Results for crystals of space group P2/c that contain oxygen: band gap and lattice parameter a

I ran PBEsol calculations in GPAW 26.7.0 for 10 crystals of space group P2/c that contain oxygen, and the table gives their band gap and lattice parameter a.

```
crystal  band gap (eV)   a (Å)
ScTaO4             4.1  4.7998
LuTaO4             4.0  5.0543
YTaO4              4.0  5.0997
LaTaO4             3.9  5.3042
TaAlO4             3.6  4.5367
YNbO4              3.4  5.0736
NbInO4             3.3  4.8419
ZrTiO4             2.8  5.4748
VInO4              1.6  4.7355
TaFeO4             0.3  4.6546
```

In this table, the band gap and the lattice parameter a show no clear relation. In this set, ZrTiO4 has the largest lattice parameter a and TaAlO4 the smallest lattice parameter a, with values of 5.4748 Å and 4.5367 Å. Along ScTaO4 4.7998 Å, YTaO4 5.0997 Å, LaTaO4 5.3042 Å, where one element moves down its group, the lattice parameter a rises step by step.